# Calculated distance to the site's neighbours, change in volume per atom and maximum gap near the Fermi level for point defects in crystals that contain sulfur

The table lists distance to the site's neighbours, change in volume per atom and maximum gap near the Fermi level for 18 point defects in crystals that contain sulfur, all calculated at the r2SCAN+D3(BJ) level with VASP 6.6.1.

<table>
<tr><th>crystal</th><th>crystal structure</th><th>defect</th><th>mean distance to neighbours (Å)</th><th>change in volume (%)</th><th>max. gap near the Fermi level (eV)</th></tr>
<tr><td>Ga2SeS</td><td>R3m</td><td>I-doped, cell of 28 atoms</td><td>2.76</td><td>1.438</td><td>1.61</td></tr>
<tr><td>WS2</td><td>P6_3/mmc</td><td>C-doped, cell of 24 atoms</td><td>2.03</td><td>−0.452</td><td>0.22</td></tr>
<tr><td>SbSI</td><td>Pnma</td><td>Mg-doped, cell of 24 atoms</td><td>2.54</td><td>−0.294</td><td>1.93</td></tr>
<tr><td>Zn5SeS4</td><td>R3m</td><td>8.33% P</td><td>2.30</td><td>0.049</td><td>2.27</td></tr>
<tr><td>HgS</td><td>P3_221</td><td>8.33% Cd</td><td>2.49</td><td>−1.552</td><td>1.52</td></tr>
<tr><td>WMoSe2S2</td><td>P3m1</td><td>Ta-doped, cell of 24 atoms</td><td>2.50</td><td>0.529</td><td>0.44</td></tr>
<tr><td>Hf2Se3S</td><td>P-3m1</td><td>As-doped, cell of 36 atoms</td><td>2.64</td><td>−0.797</td><td>0.65</td></tr>
<tr><td>Mo4Se5S3</td><td>Cm</td><td>W-doped, cell of 24 atoms</td><td>2.50</td><td>0.074</td><td>0.97</td></tr>
<tr><td>Ga3Se2S</td><td>P3m1</td><td>P-doped, cell of 36 atoms</td><td>2.29</td><td>−1.351</td><td>0.88</td></tr>
<tr><td>MoS2</td><td>R3m</td><td>Ta-doped, cell of 36 atoms</td><td>2.44</td><td>−0.163</td><td>0.77</td></tr>
<tr><td>PtSnSe2S2</td><td>P2/m</td><td>Rh-doped, cell of 24 atoms</td><td>2.46</td><td>−3.611</td><td>0.65</td></tr>
<tr><td>W2Se3S</td><td>P3m1</td><td>Cl-doped, cell of 24 atoms</td><td>2.53</td><td>0.395</td><td>0.73</td></tr>
<tr><td>SnS2</td><td>CdI2 type</td><td>N-doped, cell of 27 atoms</td><td>2.20</td><td>−1.096</td><td>1.22</td></tr>
<tr><td>Sn3Se4S2</td><td>P-3m1</td><td>As-doped, cell of 36 atoms</td><td>2.68</td><td>−0.455</td><td>0.21</td></tr>
<tr><td>WSeS</td><td>P-6m2</td><td>Mo-doped, cell of 24 atoms</td><td>2.42</td><td>−0.050</td><td>0.77</td></tr>
<tr><td>SiS2</td><td>CdI2 type</td><td>In-doped, cell of 27 atoms</td><td>2.52</td><td>3.479</td><td>1.46</td></tr>
<tr><td>W4SeS7</td><td>P3m1</td><td>Cl-doped, cell of 36 atoms</td><td>2.54</td><td>0.085</td><td>0.44</td></tr>
<tr><td>Ga4In2Se3S3</td><td>Cm</td><td>8.33% Si</td><td>2.33</td><td>−0.211</td><td>1.17</td></tr>
</table>

The maximum gap near the Fermi level ranges from 0.21 eV for As-doped Sn3Se4S2 to 2.27 eV for Zn5SeS4 with 8.33% P. The change in volume per atom and the maximum gap near the Fermi level do not follow each other in any clear way here. The 5 crystals that contain tungsten have a mean maximum gap near the Fermi level of 0.52 eV. The others average 1.18 eV.